## Calculation results for crystals of space group Fmm2 that contain antimony, band gap and lattice parameter a

Below are 8 crystals of space group Fmm2 that contain antimony. For each, the band gap and lattice parameter a were calculated. The calculations used r2SCAN in VASP.

```
crystal	band gap (eV)	a (Å)
Al8SbAs4PN2	0.82	7.6354
Al2Ga5InSb2P6	1.01	8.0395
Al2GaIn5Sb2P6	0.73	8.3194
Ga4GeSb2Te	0.38	8.5865
Au12Bi3Sb	0.00	9.1021
Au12Pb3Sb	0.00	9.1114
In3Au12Sb	0.00	9.4952
Au12Sn3Sb	0.00	10.4857
```

In most pairs of crystals, the one with the larger band gap has the smaller lattice parameter a. Check Al2Ga5InSb2P6 and Al8SbAs4PN2 for yourself. Al2Ga5InSb2P6 has the larger band gap (1.01 eV, against 0.82 eV for Al8SbAs4PN2), yet its lattice parameter a (8.0395 Å) is larger than that of Al8SbAs4PN2 (7.6354 Å).

The lattice parameter a is largest for Au12Sn3Sb and smallest for Al8SbAs4PN2. The values are 10.4857 Å and 7.6354 Å. Averaged over the 4 crystals that contain gold, the lattice parameter a is 9.5486 Å. Averaged over the others, it is 8.1452 Å. The calculations cover crystals that may not all be makeable. Some exist only on paper.